Maximum atomic spin moments of crystals that contain vanadium

Values of maximum atomic spin moments for 7 crystals that contain vanadium. They were calculated in SIESTA 5.4.2 with LDA. Mean atomic mass comes from the formula alone, not from the calculations.

```
crystal            mean atomic mass (u)  max. spin moment of an atom (μB)
VPtTe4 (P2/m)                     126.1                              1.73
VWMo2Te8 (P3m1)                   120.6                              0.54
VMoTe2Se2 (P-6m2)                  93.3                              0.81
TaVS5 (Pmm2)                       56.0                              0.49
VMoSeS3 (P3m1)                     53.7                              0.53
VO2 (fluorite)                     27.6                              1.07
TiVO4 (Pmc2_1)                     27.1                              0.85
```

Maximum atomic spin moment says little about mean atomic mass in this set. No clear pattern shows.